**Computed mean nearest-neighbour distance, maximum zone-centre phonon frequency without LO shift and density of crystals of space group P6_3/mmc**

Calculations with LDA in the unnamed code gave the mean nearest-neighbour distance, maximum zone-centre phonon frequency without LO shift and density shown here. The table contains 10 crystals of space group P6_3/mmc.

\begin{tabular}{lrrr}
\hline
crystal & mean nearest-neighbour distance (Å) & max. phonon at Γ, no LO shift (cm⁻¹) & density (g/cm³) \\
\hline
LiGaO2 & 1.80 & 964.98 & 4.322 \\
LiInO2 & 1.85 & 927.20 & 4.899 \\
GaCuO2 & 1.86 & 777.68 & 6.519 \\
InCuO2 & 1.89 & 738.27 & 6.616 \\
ScAlO3 & 1.89 & 801.63 & 3.974 \\
ScInO3 & 2.06 & 654.61 & 5.584 \\
Si & 2.33 & 507.75 & 2.369 \\
Cu & 2.49 & 274.75 & 9.686 \\
YMg2 & 3.09 & 331.89 & 3.127 \\
SrMg2 & 3.27 & 250.33 & 2.595 \\
\hline
\end{tabular}

The largest mean nearest-neighbour distance in the table belongs to SrMg2, at 3.27 Å. The smallest belongs to LiGaO2, at 1.80 Å. As a rule, a larger mean nearest-neighbour distance comes with a lower maximum zone-centre phonon frequency without LO shift. The trend is clear but not strict. Against the trend, the maximum zone-centre phonon frequency without LO shift of ScAlO3 is higher than that of GaCuO2, at 801.63 cm⁻¹ against 777.68 cm⁻¹. This holds although the mean nearest-neighbour distance of ScAlO3 is larger, at 1.89 Å against 1.86 Å.